## Computed maximum shift of a host atom and maximum gap near the Fermi level for point defects in crystals that contain oxygen

For 19 point defects in crystals that contain oxygen, we calculated the maximum shift of a host atom and maximum gap near the Fermi level. The calculations used PBEsol and were carried out in VASP 6.6.1.

\begin{tabular}{lrrrr}
\hline
crystal & crystal structure & defect & max. shift of a host atom (Å) & max. gap near the Fermi level (eV) \\
\hline
TiZn2O4 & P4\_322 & Zn vacancy (6-fold site), cell of 27 atoms & 0.15 & 2.5 \\
ZnIn4CdO8 & F-43m & In vacancy, cell of 27 atoms & 0.26 & 0.9 \\
Ba3NbAlO7 & I4mm & Li interstitial, cell of 25 atoms & 0.81 & 1.7 \\
Al3InO6 & R-3 & Al interstitial, cell of 31 atoms & 1.40 & 2.4 \\
ZrHf2TiO8 & I-42m & Zr-on-Hf antisite, cell of 24 atoms & 0.02 & 3.4 \\
ZrTiPb2O6 & P4mm & Pb vacancy (site 2 of 2), cell of 29 atoms & 0.36 & 1.6 \\
MgZn5O6 & P3m1 & Mg-on-Zn antisite (site 1 of 5), cell of 36 atoms & 0.04 & 1.0 \\
MgZnO2 & R3m & Zn vacancy, cell of 27 atoms & 0.28 & 2.0 \\
YNbO4 & P2/c & O vacancy (3-fold site), cell of 23 atoms & 0.21 & 2.7 \\
NaNbO3 & R-3 & Nb vacancy, cell of 39 atoms & 0.58 & 2.9 \\
MgZn2O3 & Immm & O vacancy (site 2 of 2), cell of 29 atoms & 0.26 & 1.9 \\
ZrHfGe2O8 & P422 & O vacancy, cell of 23 atoms & 0.34 & 2.5 \\
Zn2CdO3 & Cm & Zn-on-Cd antisite (site 2 of 2), cell of 36 atoms & 0.19 & 0.2 \\
SiO2 & P4\_12\_12 & Si vacancy, cell of 23 atoms & 0.58 & 3.8 \\
LuAl3O6 & R3 & Al vacancy (site 2 of 3), cell of 39 atoms & 0.46 & 5.0 \\
SiGeO4 & Cmmm & O vacancy (next to 1 Ge and 2 Si), cell of 23 atoms & 0.70 & 3.1 \\
AlFeBi2O6 & R3 & Al-on-Bi antisite (site 2 of 2), cell of 40 atoms & 0.46 & 0.7 \\
MgGaInO4 & R3m & Mg-on-Ga antisite, cell of 28 atoms & 0.11 & 2.1 \\
CaCdO2 & P-4m2 & Li interstitial, cell of 33 atoms & 0.34 & 1.3 \\
\hline
\end{tabular}

For this set of crystals, the maximum shift of a host atom does not track the maximum gap near the Fermi level. On average, the maximum gap near the Fermi level is 0.8 eV for the 3 crystals that contain cadmium. For the rest, it is 2.5 eV. Of all the crystals here, the Al vacancy in LuAl3O6 has the largest maximum gap near the Fermi level, at 5.0 eV. The Zn-on-Cd antisite in Zn2CdO3 has the smallest, at 0.2 eV.